You'll find 10 films that contain carbon listed below together with their work function and density of states near the Fermi level, each calculated with optB88-vdW using SIESTA 5.4.2. The crystal structures themselves come from an earlier relaxation with PBEsol.

| crystal | crystal structure | film | work function (eV) | DOS within 0.2 eV of the Fermi level (states/eV per atom) |
|---|---|---|---|---|
| Ti2V2CN(100) | C2/m | 10.2 Å | 3.044 | 0.77 |
| Hf3BCN(001) | – | 14 Å, B at the surface | 4.611 | 0.32 |
| Hf3C2N(001) | – | 14 Å, C at the surface | 3.199 | 0.16 |
| LaC2(110) | I4/mmm | 8.3 Å | 2.475 | 0.32 |
| Si2Ge2SnC(100) | Imm2 | 5.4 Å | 4.752 | 0.31 |
| Si5Ge3C2(100) | I-4m2 | 3.6 Å | 4.490 | 0.19 |
| Hf3PCN(001) | – | 14 Å, P at the surface | 4.594 | 0.50 |
| Si2GeC(11-20) | P3m1 | 5.2 Å | 5.127 | 0.53 |
| Ti2AlC(11-20) | P6_3/mmc | 6.1 Å | 3.106 | 0.72 |
| Hf3SiCN(001) | – | 14 Å, Si at the surface | 4.266 | 0.55 |

The density of states near the Fermi level is highest for Ti2V2CN(100), at 0.77 states/eV per atom, and lowest for Hf3C2N(001), at 0.16 states/eV per atom. As far as this table goes, knowing the work function of a crystal tells you little about its density of states near the Fermi level.